### Point defects in crystals that contain scandium: maximum atomic spin moment, maximum gap near the Fermi level and defect formation energy

The table below lists the maximum atomic spin moment, maximum gap near the Fermi level and defect formation energy of 10 point defects in crystals that contain scandium, all calculated with r2SCAN in VASP.

```
crystal      crystal structure                                      defect  max. spin moment of an atom (μB)  max. gap near the Fermi level (eV)  defect formation energy (eV)
ScInCdO4                   R3m                Cd vacancy, cell of 48 atoms                             0.449                                1.53                          5.88
ScAlO3                     R3c            H interstitial, cell of 71 atoms                             0.124                                5.30                          3.64
YSc4N5                    C2/m  Sc vacancy (site 2 of 2), cell of 49 atoms                             0.345                                0.73                          9.91
ScInN2                      Cm   N vacancy (site 3 of 6), cell of 35 atoms                             0.092                                1.39                          2.71
BaSc2Se4O12                P-1           Sc interstitial, cell of 39 atoms                             0.339                                1.12                         -2.83
ScAl2InO6                   R3  Al vacancy (site 2 of 2), cell of 39 atoms                             0.500                                3.33                         13.01
ScTaO4                    P2/c                Sc vacancy, cell of 23 atoms                             0.724                                3.29                         15.44
Sc2GaIn2N5                  Cm            N interstitial, cell of 31 atoms                             0.282                                0.77                          2.93
ScZn3GaO6                  R3m  Zn vacancy (site 3 of 3), cell of 32 atoms                             0.404                                2.17                          6.28
ScAl3Ga4N8                  Pm  Al vacancy (site 3 of 3), cell of 31 atoms                             0.559                                0.96                          8.80
```

The maximum atomic spin moment runs from 0.092 μB for the N vacancy in ScInN2 up to 0.724 μB for the Sc vacancy in ScTaO4. Crystals with a larger maximum atomic spin moment mostly have a higher defect formation energy as well, though not in every case. This does not hold for the Cd vacancy in ScInCdO4 and the Sc vacancy in YSc4N5, though: the maximum atomic spin moment of the Cd vacancy in ScInCdO4 is larger (0.449 μB compared with 0.345 μB), yet its defect formation energy is lower than that of the Sc vacancy in YSc4N5 (5.88 eV compared with 9.91 eV). A further exception: the Sc interstitial in BaSc2Se4O12 has a larger maximum atomic spin moment than the H interstitial in ScAlO3 (0.339 μB and 0.124 μB), and still its defect formation energy of -2.83 eV is lower than the 3.64 eV of the H interstitial in ScAlO3. The Sc vacancy in YSc4N5 and the Sc interstitial in BaSc2Se4O12 have nearly the same maximum atomic spin moment (0.345 μB and 0.339 μB) but clearly different values of defect formation energy: 9.91 eV and -2.83 eV. All defects here are neutral. Their energies are for atoms exchanged with the pure elements.